**Crystals of space group Pmn2_1 that contain fluorine and their calculated density and band gap**

The table lists the density and band gap of 12 crystals of space group Pmn2_1 that contain fluorine, calculated with PBEsol in VASP.

| crystal | density (g/cm³) | band gap (eV) |
|---|---|---|
| Ca2Cl3F | 2.7 | 4.7 |
| CsK3P2O6F2 | 3.0 | 4.4 |
| AgBiF4 | 7.7 | 2.1 |
| Cs3KP2O6F2 | 3.9 | 4.7 |
| AgAsF4 | 5.6 | 2.1 |
| MnNF | 4.6 | 0.0 |
| AuAsF4 | 6.2 | 0.0 |
| NaAsF4 | 4.0 | 3.8 |
| Ca3MgOF6 | 3.1 | 4.8 |
| AgSbF4 | 6.2 | 2.3 |
| KAsF4 | 3.6 | 4.6 |
| Cs4PF | 3.7 | 0.0 |

The group series AgAsF4 2.1 eV, AgSbF4 2.3 eV, AgBiF4 2.1 eV gives no uniform trend in band gap. The table shows density and band gap moving in opposite directions: where the density is higher, the band gap is mostly smaller. The tendency does not hold for AgSbF4 and Cs4PF. Although AgSbF4 has a higher density (6.2 g/cm³, against 3.7 g/cm³ for Cs4PF), its band gap of 2.3 eV is larger than the 0.0 eV of Cs4PF. A mean band gap of 4.6 eV is found for the 3 entries that contain oxygen, as against 2.2 eV for the others.